The table below covers 8 crystals that contain sulfur. The band gaps in it were calculated with PBE, using VASP 6.6.1. The structures weren't relaxed again. They had been relaxed with LDA before. You get the mean atomic mass straight from the formula, so it isn't a calculated result.

```
crystal,mean atomic mass (u),band gap (eV)
Pb3TeS2 (Cmmm),135.6,0.000
InMo3S3 (P6_3/m),71.3,0.000
Bi2Sb2Te5S (P1),133.2,0.224
Pb3TeSeS (P3m1),143.4,0.320
MgSnSeS (R3m),63.5,0.347
PdPtSe2S2 (P2_1/c),87.3,0.359
Zn2GeS4 (I-42m),47.4,2.498
MgZn2S3 (Cm),41.9,2.608
```

Averaged over the 3 crystals that contain tellurium, the band gap is 0.181 eV, while the others come to 1.162 eV. If you sort by mean atomic mass, the band gap mostly goes down, so a higher mean atomic mass tends to come with a smaller band gap. Against the trend, Pb3TeSeS has a higher mean atomic mass than InMo3S3, 143.4 u against 71.3 u, and a band gap that is larger, 0.320 eV against 0.000 eV. Measured band gaps are usually larger than those calculated with PBE.